**Table of mean nearest-neighbour distance, density and maximum zone-centre phonon frequency without LO shift, crystals that contain tin**

This table holds calculated mean nearest-neighbour distance, density and maximum zone-centre phonon frequency without LO shift for 8 crystals that contain tin. The method was PBE+rVV10L, and the program was VASP 6.6.1. The column of mean atomic mass needs no calculation. The formula fixes it.

```
crystal                    mean nearest-neighbour distance (Å)  density (g/cm³)  max. phonon at Γ, no LO shift (cm⁻¹)  mean atomic mass (u)
SnPbO3 (cubic perovskite)                                 2.22              8.9                                654.61                 74.78
Si5Sn (P3m1)                                              2.40              3.2                                479.26                 43.19
SnO (P4/nmm)                                              2.25              6.3                                443.89                 67.35
SnSe2 (CdI2 type)                                         2.74              5.7                                238.45                 92.22
Mg2Sn (antifluorite)                                      2.95              3.5                                210.77                 55.77
AuSn3 (Cu3Au type)                                        3.26              9.4                                116.02                138.28
SnPb3Se4 (Pm-3m)                                          3.07              7.6                                 97.41                132.02
SnPb3Te4 (Pm-3m)                                          3.24              7.6                                 84.36                156.34
```

A larger mean nearest-neighbour distance usually goes with a lower maximum zone-centre phonon frequency without LO shift in this table. Compare Si5Sn and SnO. Si5Sn has the larger mean nearest-neighbour distance, 2.40 Å against 2.25 Å. Its maximum zone-centre phonon frequency without LO shift, 479.26 cm⁻¹, is still higher than the 443.89 cm⁻¹ of SnO. Top of the range in maximum zone-centre phonon frequency without LO shift: SnPbO3, 654.61 cm⁻¹. Bottom: SnPb3Te4, 84.36 cm⁻¹.